The table lists the lattice parameter c and volume per atom of 10 crystals of space group F222. All values were calculated with LDA in VASP.

```
crystal      c (Å)  volume per atom (Å³)
ZrNiSi2Ge2   9.033                 15.11
HfWSi4       8.595                 14.33
TiVSi4       8.354                 12.89
HfTaSi4      8.671                 14.76
TiWSi4       8.483                 13.37
ZrWSi4       8.619                 14.54
Al3Cd5      11.526                 18.97
VWSi4        8.485                 12.82
TiTaSi4      8.519                 13.87
ZrTaSi4      8.708                 14.99
```

The table shows a tendency. The volume per atom mostly grows with the lattice parameter c. VWSi4 and TiVSi4 go against this tendency. The lattice parameter c of VWSi4 is larger, at 8.485 Å against 8.354 Å. Yet its volume per atom is smaller, at 12.82 Å³ against 12.89 Å³. Al3Cd5 has the largest lattice parameter c in the table, at 11.526 Å. TiVSi4 has the smallest, at 8.354 Å. Going down the group in TiTaSi4 8.519 Å, ZrTaSi4 8.708 Å, HfTaSi4 8.671 Å, the lattice parameter c neither rises nor falls all the way.